## Crystals of space group C2: Poisson's ratio and bulk modulus

The table lists 9 crystals of space group C2 with their Poisson's ratio and bulk modulus. All values were calculated with PET-MAD-S 1.6+D3(BJ) in UPET.

```
crystal      Poisson's ratio  bulk modulus (GPa)
Mg2CdHg3Te6             0.38               40.22
In2Ag2Te3Se             0.38               43.68
In2Ag2TeSe3             0.39               46.68
AlIn3Sb2P2              0.30               56.70
Ga3In2As5               0.26               61.27
Sc2In2N3F3              0.31              118.67
Ga3In2N5                0.29              170.32
TaNbP2                  0.25              171.75
HfSi2Ge3N8              0.28              179.26
```

As a rule, the Poisson's ratio is lower where the bulk modulus is higher. The rule does not always hold. Ga3In2As5 and Ga3In2N5 are a counterexample. With 170.32 GPa against 61.27 GPa, Ga3In2N5 has the higher bulk modulus. But its Poisson's ratio is higher: 0.29, against 0.26 for Ga3In2As5. Group the crystals that contain nitrogen. There are 3 of them, with a mean bulk modulus of 156.08 GPa. The others average 70.05 GPa. Of all crystals here, HfSi2Ge3N8 has the highest bulk modulus. Its value is 179.26 GPa. The lowest bulk modulus belongs to Mg2CdHg3Te6, with 40.22 GPa.